The following table holds calculated values of the maximum shift of a host atom, defect formation energy and gap between filled and empty levels for 15 point defects in crystals that contain gallium. The calculations were done with PBE in the unnamed code.

```json
[
  {"crystal": "GaInO3", "crystal structure": "R-3", "defect": "In interstitial, cell of 41 atoms", "max. shift of a host atom (Å)": 0.528, "defect formation energy (eV)": 5.6, "gap between filled and empty levels (eV)": 0.000},
  {"crystal": "AlGa2In2As5", "crystal structure": "R3m", "defect": "Al-on-In antisite (site 1 of 2), cell of 40 atoms", "max. shift of a host atom (Å)": 0.178, "defect formation energy (eV)": -0.6, "gap between filled and empty levels (eV)": 0.000},
  {"crystal": "Ga2In3As2P3", "crystal structure": "Cm", "defect": "P-on-As antisite (site 1 of 2), cell of 30 atoms", "max. shift of a host atom (Å)": 0.070, "defect formation energy (eV)": -0.1, "gap between filled and empty levels (eV)": 0.214},
  {"crystal": "AlGaIn5N7", "crystal structure": "R3m", "defect": "Al-on-In antisite (site 3 of 5), cell of 42 atoms", "max. shift of a host atom (Å)": 0.249, "defect formation energy (eV)": -2.9, "gap between filled and empty levels (eV)": 0.030},
  {"crystal": "GaAlN2", "crystal structure": "Cm", "defect": "Ga interstitial, cell of 49 atoms", "max. shift of a host atom (Å)": 0.883, "defect formation energy (eV)": 8.8, "gap between filled and empty levels (eV)": 0.215},
  {"crystal": "Al3GaO6", "crystal structure": "R3", "defect": "Ga-on-Al antisite (site 2 of 3), cell of 70 atoms", "max. shift of a host atom (Å)": 0.077, "defect formation energy (eV)": 3.0, "gap between filled and empty levels (eV)": 4.479},
  {"crystal": "Ga5In3Sb8", "crystal structure": "Pm", "defect": "Sb vacancy (site 6 of 8), cell of 31 atoms", "max. shift of a host atom (Å)": 0.991, "defect formation energy (eV)": 2.1, "gap between filled and empty levels (eV)": 0.000},
  {"crystal": "GaAlP2", "crystal structure": "P-4m2", "defect": "P-on-Ga antisite, cell of 32 atoms", "max. shift of a host atom (Å)": 0.039, "defect formation energy (eV)": 2.6, "gap between filled and empty levels (eV)": 0.315},
  {"crystal": "GaSb3Te2Se4", "crystal structure": "–", "defect": "Te-on-Sb antisite (next to 6 Se), sheet, cell of 20 atoms", "max. shift of a host atom (Å)": 0.226, "defect formation energy (eV)": 1.2, "gap between filled and empty levels (eV)": 0.000},
  {"crystal": "AlGa3P4", "crystal structure": "P-4m2", "defect": "P-on-Ga antisite (site 2 of 2), cell of 32 atoms", "max. shift of a host atom (Å)": 0.037, "defect formation energy (eV)": 2.6, "gap between filled and empty levels (eV)": 0.000},
  {"crystal": "Ga3InSb2As2", "crystal structure": "P3m1", "defect": "Sb-on-As antisite (next to 3 Ga and 1 In), +1.6% biaxial strain in the (0001) plane, cell of 32 atoms", "max. shift of a host atom (Å)": 0.167, "defect formation energy (eV)": 0.1, "gap between filled and empty levels (eV)": 0.058},
  {"crystal": "Y2AlGa2InN6", "crystal structure": "P1", "defect": "N vacancy (site 6 of 6), cell of 35 atoms", "max. shift of a host atom (Å)": 0.279, "defect formation energy (eV)": 2.6, "gap between filled and empty levels (eV)": 0.085},
  {"crystal": "ScGaO3", "crystal structure": "Cm", "defect": "O vacancy (next to 1 Ga and 2 Sc), cell of 29 atoms", "max. shift of a host atom (Å)": 0.260, "defect formation energy (eV)": 5.2, "gap between filled and empty levels (eV)": 1.790},
  {"crystal": "Sr2VGaO6", "crystal structure": "Fm-3m", "defect": "Ga-on-V antisite, cell of 40 atoms", "max. shift of a host atom (Å)": 0.085, "defect formation energy (eV)": 5.5, "gap between filled and empty levels (eV)": 0.000},
  {"crystal": "La3Mg3Ga2Tl", "crystal structure": "P3", "defect": "Ga vacancy (next to 3 La and 6 Mg), cell of 26 atoms", "max. shift of a host atom (Å)": 0.059, "defect formation energy (eV)": 2.1, "gap between filled and empty levels (eV)": 0.000}
]
```

In this table, the gap between filled and empty levels does not follow the defect formation energy in any clear way. The mean gap between filled and empty levels is 1.567 eV among the 4 crystals that contain oxygen and 0.083 eV among the others.

The energies listed are for neutral defects, where atoms are exchanged with the pure elements.